Density of states near the Fermi level, surface energy and work function of films that contain silicon

Listed here are 17 films that contain silicon with their density of states near the Fermi level, surface energy and work function, calculated at the PBE level using VASP.

| crystal | crystal structure | film | DOS within 0.2 eV of the Fermi level (states/eV per atom) | surface energy (J/m²) | work function (eV) |
|---|---|---|---|---|---|
| CeNi2SiGe(100) | I4mm | 4.1 Å | 1.71 | 1.4 | 3.876 |
| FeRu2Si(110) | Heusler | 4.2 Å | 1.32 | 2.2 | 4.749 |
| Ti3Co2NiSi3(110) | Amm2 | 5.2 Å | 0.99 | 2.5 | 4.064 |
| Ti2MoSi6(001) | C222 | 6.5 Å | 0.89 | 1.9 | 3.707 |
| TiWSi2(010) | P-6m2 | 8.9 Å | 0.79 | 2.1 | 3.840 |
| TiSi2(010) | Fddd | 4.1 Å | 0.77 | 1.9 | 4.433 |
| WMoSi4(110) | P4/mmm | 4.6 Å | 0.71 | 2.2 | 4.437 |
| TiMoSi2Ge2(100) | C2 | 6.3 Å | 0.70 | 1.6 | 4.333 |
| WMoSi3Ge(010) | Amm2 | 6.9 Å | 0.67 | 2.0 | 4.298 |
| ZnCo3Si5(11-20) | P3m1 | 5.7 Å | 0.59 | 1.5 | 4.735 |
| HfPtSi2(010) | Pmc2_1 | 13.6 Å | 0.57 | 2.4 | 3.448 |
| Ni2Si(100) | Pnma | 10.0 Å | 0.50 | 1.8 | 4.655 |
| HfTiSi4(001) | P2/c | 12.2 Å | 0.49 | 1.8 | 4.652 |
| Ni2RuSi6(100) | I4/mmm | 5.8 Å | 0.46 | 1.3 | 4.890 |
| CoNiSiGe(010) | Pmc2_1 | 17.8 Å | 0.38 | 1.9 | 4.291 |
| SrSi(001) | Cmcm | 16.2 Å | 0.28 | 0.6 | 2.770 |
| SrAl2Si2(11-20) | P-3m1 | 6.3 Å | 0.24 | 0.8 | 3.768 |

I find no clear connection between the density of states near the Fermi level and the work function of these crystals. Ni2RuSi6(100) has the largest work function in the table, at 4.890 eV, while SrSi(001) has the smallest, at 2.770 eV.